**Surface energy and mean nearest-neighbour distance for a set of films with (110) faces**

Below are the surface energy and mean nearest-neighbour distance of 10 films with (110) faces. All values come from PET-OMAD-S+D3(BJ) calculations run in UPET.

```
crystal,crystal structure,film,surface energy (J/m²),mean nearest-neighbour distance (Å)
Cd2SeS(110),I-42d,6.3 Å,0.632,2.4900
AgCl(110),rock salt,15.4 Å,0.680,2.6358
AlSb(110),zinc blende,15.2 Å,0.858,2.6299
GaAs(110),zinc blende,12.1 Å,0.940,2.4209
AlP(110),zinc blende,5.8 Å,1.345,2.3269
Mg3ZnO4(110),P4/mmm,6.4 Å,1.377,2.0864
SnO2(110),rutile,16.8 Å,1.522,2.0323
ScInN2(110),P4/mmm,4.6 Å,1.524,2.1751
GaN(110),zinc blende,4.8 Å,2.346,1.8726
Al2Fe(110),I4/mmm,10.5 Å,2.575,2.4162
```

The highest surface energy in the table belongs to Al2Fe(110), at 2.575 J/m², and the lowest to Cd2SeS(110), at 0.632 J/m². Crystals with a higher surface energy mostly have a smaller mean nearest-neighbour distance, though not in every case. For Al2Fe(110) and Mg3ZnO4(110), things go the other way: Al2Fe(110) leads in surface energy with 2.575 J/m² against 1.377 J/m², but its mean nearest-neighbour distance is larger, at 2.4162 Å compared with 2.0864 Å.